**Crystals of two elements and their calculated c-axis Drude plasma energy, volume per atom, density and c-axis product of resistivity and mean free path**

The following table summarizes the c-axis Drude plasma energy, volume per atom, density and c-axis product of resistivity and mean free path of 7 crystals of two elements, as calculated with VASP at the PBEsol level.

\begin{tabular}{lrrrrr}
\hline
crystal & structure & c-axis Drude plasma energy (eV) & volume per atom (Å³) & density (g/cm³) & c-axis product of resistivity and mean free path (×10⁻¹⁶ Ω m²) \\
\hline
AlCu2 & P4/nmm & 8.30 & 13.2 & 6.459 & 8.235 \\
Na2Li & P-3m1 & 5.59 & 30.9 & 0.949 & 14.627 \\
InAg & P-3m1 & 7.88 & 20.5 & 9.025 & 11.767 \\
HfTi & P-6m2 & 2.83 & 19.2 & 9.806 & 20.523 \\
TiMo5 & P4/mmm & 6.07 & 15.3 & 9.526 & 9.677 \\
CoIr & R-3m & 7.50 & 12.4 & 16.803 & 4.353 \\
FeCo & I4\_1/amd & 5.79 & 10.8 & 8.821 & 7.314 \\
\hline
\end{tabular}

On the whole, crystals with a larger c-axis product of resistivity and mean free path are found to have a larger volume per atom. A deviation is observed for HfTi compared with Na2Li. Its c-axis product of resistivity and mean free path is larger (20.523 ×10⁻¹⁶ Ω m² against 14.627 ×10⁻¹⁶ Ω m²), but its volume per atom (19.2 Å³) is smaller than that of Na2Li (30.9 Å³). The smallest volume per atom is obtained for FeCo, with 10.8 Å³, and the largest for Na2Li, with 30.9 Å³.